Densities of states near the Fermi level for a set of crystals of three elements

Calculations with vdW-DF2, performed in SIESTA 5.4.2, yield the densities of states near the Fermi level of the 7 crystals of three elements listed below. The structures used here are those obtained earlier by relaxation with PBE+D3(BJ). The mean atomic mass is determined by the formula alone and requires no calculation.

| crystal | structure | DOS within 0.2 eV of the Fermi level (states/eV per atom) | mean atomic mass (u) |
|---|---|---|---|
| NbSbTe4 | P-6m2 | 0.908 | 120.84 |
| RuWO4 | P-6m2 | 0.625 | 58.15 |
| TiPtTe4 | P2/m | 0.524 | 125.56 |
| FeNiO4 | R-3m | 0.497 | 29.76 |
| Tl2BiSb | P4/mmm | 0.453 | 184.88 |
| B2SbN | Cmm2 | 0.231 | 39.35 |
| Al2BiSb | P4mm | 0.159 | 96.18 |

With respect to the density of states near the Fermi level, the extremes are NbSbTe4 at 0.908 states/eV per atom and Al2BiSb at 0.159 states/eV per atom. The mean atomic mass gives no reliable indication of the density of states near the Fermi level in this set.